This table collects calculated gap between filled and empty levels, change in volume per atom, maximum atomic spin moment and distance to the site's neighbours for 13 phosphorus-doped crystals, obtained with PBE as implemented in the unnamed plane-wave code.

```
crystal    crystal structure                                                              defect  gap between filled and empty levels (eV)  change in volume (%)  max. spin moment of an atom (μB)  mean distance to neighbours (Å)
ScAlO3                   R32                                           P-doped, cell of 40 atoms                                     0.691                 5.199                              0.31                            2.346
SnSiO4                C222_1                                           P-doped, cell of 24 atoms                                     1.257                 4.989                              0.37                            2.257
Rb2NiTe2                Immm                                           P-doped, cell of 35 atoms                                     0.274                -1.037                              0.27                            2.220
HfSn3S8                 R-3m                                           P-doped, cell of 48 atoms                                     0.343                 0.579                              0.33                            2.610
Ca2CdHgS4               P3m1                                           P-doped, cell of 32 atoms                                     0.189                 0.324                              0.43                            2.679
RbCa2AsSe              I-4m2                                           P-doped, cell of 25 atoms                                     0.000                 0.017                              0.38                            2.756
Ga3InO6                   Cm                                           P-doped, cell of 30 atoms                                     0.668                 5.640                              0.33                            2.317
ZrHf3O8                   P1                                           P-doped, cell of 24 atoms                                     0.572                 4.064                              0.36                            2.472
TiSiC2                    Cm                                           P-doped, cell of 40 atoms                                     0.043                 2.696                              0.10                            2.269
La2O3                  P-3m1                                           P-doped, cell of 30 atoms                                     0.000                 4.814                              0.42                            2.779
PbTiO3                  Cmm2  P-doped, −2.4% biaxial strain in the (110) plane, cell of 40 atoms                                     0.253                 2.504                              0.29                            2.374
MgS                rock salt                                           P-doped, cell of 54 atoms                                     0.000                 0.369                              0.33                            2.631
ZrHfTi2O8               Pmm2                                           P-doped, cell of 24 atoms                                     0.755                15.419                              0.45                            2.704
```

The 7 crystals that contain oxygen have a mean gap between filled and empty levels of 0.599 eV, while the others average 0.142 eV. In general, a larger change in volume per atom goes with a larger gap between filled and empty levels in this table, though not in every case. This does not hold for P-doped La2O3 and P-doped Rb2NiTe2. The change in volume per atom of P-doped La2O3 is larger (4.814 % against -1.037 %), while its gap between filled and empty levels is smaller (0.000 eV against 0.274 eV).